### Crystals of space group Pm: minimum optical phonon frequency, volume per atom, formation energy and maximum zone-centre phonon frequency without LO shift

The table lists 8 crystals of space group Pm with their minimum optical phonon frequency, volume per atom, formation energy and maximum zone-centre phonon frequency without LO shift. We calculate all values with SevenNet-l3i5 in SevenNet.

| crystal | min. optical phonon at Γ (cm⁻¹) | volume per atom (Å³) | formation energy (eV/atom) | max. phonon at Γ, no LO shift (cm⁻¹) |
|---|---|---|---|---|
| LaYSc2O6 | -115.09 | 13.9 | -3.4073 | 648.98 |
| ScAl3O6 | -45.42 | 15.0 | -2.9813 | 1094.89 |
| ZrSnPb2O6 | -52.97 | 14.8 | -1.9067 | 659.64 |
| NbSb2PO10 | -193.50 | 14.5 | -1.5742 | 953.82 |
| ZnCd3Sn2O8 | 54.79 | 12.8 | -1.3357 | 587.36 |
| Pt3IrSi4 | -31.89 | 15.2 | -0.6807 | 383.11 |
| SiGe2Sn3N8 | 64.80 | 14.3 | 0.0394 | 824.43 |
| WSiC2 | 44.13 | 11.7 | 0.2260 | 902.70 |

WSiC2 has the highest formation energy in the table, at 0.2260 eV/atom. LaYSc2O6 has the lowest, at -3.4073 eV/atom. As a rule, a higher formation energy comes with a higher minimum optical phonon frequency. The rule is a tendency, not a law. An exception is NbSb2PO10 against ScAl3O6. Its formation energy is higher (-1.5742 eV/atom against -2.9813 eV/atom), yet its minimum optical phonon frequency is lower (-193.50 cm⁻¹ against -45.42 cm⁻¹). The 3 crystals that contain silicon have a mean formation energy of -0.1384 eV/atom. The others have a mean of -2.2410 eV/atom.

Negative phonon frequencies in the table signal imaginary modes. An imaginary mode shows that this form of the structure is not stable. Not every crystal here is known to be makeable. These calculations do not settle that, and some crystals exist only on paper.